Computed mean nearest-neighbour distance and minimum direct gap across films that contain aluminium

This table gives the mean nearest-neighbour distance and minimum direct gap of 16 films that contain aluminium as calculated with PBE in GPAW.

```
crystal             crystal structure                     film  mean nearest-neighbour distance (Å)  minimum direct gap (eV)
AlN(10-10)                   P6_3/mmc                   11.5 Å                                 1.90                    1.762
YAl3N4(010)                        Cm                    8.2 Å                                 1.90                    1.957
Al3PN2(110)                    Cmc2_1                    5.0 Å                                 1.94                    2.045
Al2CS(11-20)                     P3m1                    3.5 Å                                 1.96                    2.168
Al2PN(11-20)                      R3m                    7.0 Å                                 1.98                    1.367
Al5AsP4(100)                      I-4                    4.4 Å                                 2.31                    1.008
Al2AsP(11-20)                    P3m1                    7.9 Å                                 2.37                    1.826
AlAs(110)                           –  12 Å, As at the surface                                 2.46                    1.556
Ga3AlAs4(010)                      Cm                    8.1 Å                                 2.46                    1.543
Al2GaAs3(100)                   I-4m2                    6.1 Å                                 2.47                    0.694
AlIn2AsP2(11-20)                 P3m1                    8.3 Å                                 2.47                    1.399
Al3Ga2SbAs4(11-20)                R3m                    6.2 Å                                 2.50                    0.294
AlInSbAs(11-20)                   R3m                    6.6 Å                                 2.57                    0.562
AlCuTe2(110)                    I-42d                   10.8 Å                                 2.58                    1.296
SrAl2Si2(11-20)                 P-3m1                    8.4 Å                                 2.62                    0.800
GaAlSb2(11-20)                    R3m                    8.8 Å                                 2.68                    1.032
```

With a mean nearest-neighbour distance of 1.96 Å for Al2CS(11-20) and 1.98 Å for Al2PN(11-20), the two crystals are almost alike in this respect, yet their minimum direct gap differs markedly, 2.168 eV compared with 1.367 eV. Crystals with a larger mean nearest-neighbour distance tend to have a smaller minimum direct gap. Compare AlIn2AsP2(11-20) with Al5AsP4(100): although AlIn2AsP2(11-20) has the larger mean nearest-neighbour distance, 2.47 Å as opposed to 2.31 Å, its minimum direct gap (1.399 eV) is larger than that of Al5AsP4(100) (1.008 eV).